## Yttrium-doped crystals: change in volume per atom, distance to the site's neighbours and substitution energy

The table below lists the change in volume per atom, distance to the site's neighbours and substitution energy of 11 yttrium-doped crystals, all calculated with PBEsol in Quantum ESPRESSO 7.5.

| crystal | crystal structure | defect | change in volume (%) | mean distance to neighbours (Å) | substitution energy (eV) |
|---|---|---|---|---|---|
| HfSnO4 | Cmmm | Y-doped, −0.8% biaxial strain in the (010) plane, cell of 24 atoms | 1.53 | 2.1871 | 3.17 |
| ZrHf3O8 | Pmm2 | Y-doped, cell of 24 atoms | 2.39 | 2.2427 | 2.59 |
| Zr3HfO8 | I-42m | Y-doped, cell of 24 atoms | 2.17 | 2.2429 | 2.27 |
| ZrO2 | P4_2/nmc | Y-doped, cell of 24 atoms | 1.99 | 2.2646 | 2.20 |
| Ba2CuHgO4 | P4/mmm | Y-doped, cell of 32 atoms | -2.84 | 2.4527 | -1.73 |
| LaC2 | I4/mmm | Y-doped, cell of 24 atoms | -2.25 | 2.6875 | -0.04 |
| Ru | hcp | Y-doped, cell of 36 atoms | 1.96 | 2.7606 | 1.59 |
| La2MnCoSi2 | P-4m2 | Y-doped, cell of 24 atoms | -1.33 | 2.9528 | -0.16 |
| ZrZn2 | cubic Laves | Y-doped, cell of 24 atoms | 1.66 | 3.0991 | 0.13 |
| HfW2 | cubic Laves | Y-doped, cell of 24 atoms | 1.02 | 3.1914 | 1.17 |
| CaSi | Cmcm | Y-doped, cell of 32 atoms | -0.73 | 3.4071 | -0.46 |

Crystals with a higher substitution energy tend to have a larger change in volume per atom as well. Contrary to this tendency, Y-doped HfSnO4 has a higher substitution energy than Y-doped ZrO2 (3.17 eV against 2.20 eV), while its change in volume per atom is smaller (1.53 % against 1.99 %). Grouping the crystals gives the following means for the substitution energy: 2.30 eV for the 4 that contain hafnium, and 0.22 eV for the remainder. We treat every defect as neutral and compute its energy for atoms exchanged with the pure elements.